Minimum direct gap and density computed for crystals that contain bromine

The following table gives calculated minimum direct gap and density for 10 crystals that contain bromine. The calculations used PBE+D3(BJ) and were carried out with VASP.

| crystal | minimum direct gap (eV) | density (g/cm³) |
|---|---|---|
| K3BrCl2 (P-6m2) | 4.435 | 2.292 |
| CsCaBr3 (P6_3/mmc) | 4.211 | 3.703 |
| CsMgBr3 (P6_3/mmc) | 4.190 | 4.063 |
| Mg4I5Br3 (Cm) | 3.640 | 4.322 |
| LaBr3 (P6_3/m) | 3.165 | 5.141 |
| Pb2I3Br (P3m1) | 2.212 | 6.016 |
| HfTiBr8 (P2) | 1.821 | 4.667 |
| HfTiBr5Cl3 (P1) | 1.785 | 4.171 |
| InAuBr4 (C2/m) | 0.553 | 5.941 |
| InCuBr4 (C2/m) | 0.429 | 5.145 |

Of the crystals listed, K3BrCl2 has the largest minimum direct gap (4.435 eV) and InCuBr4 the smallest (0.429 eV). The minimum direct gap and the density broadly move in opposite directions: where the minimum direct gap is larger, the density is usually lower. One case that departs from this is LaBr3, whose minimum direct gap of 3.165 eV exceeds the 1.785 eV of HfTiBr5Cl3, while its density of 5.141 g/cm³ is higher than the 4.171 g/cm³ of HfTiBr5Cl3.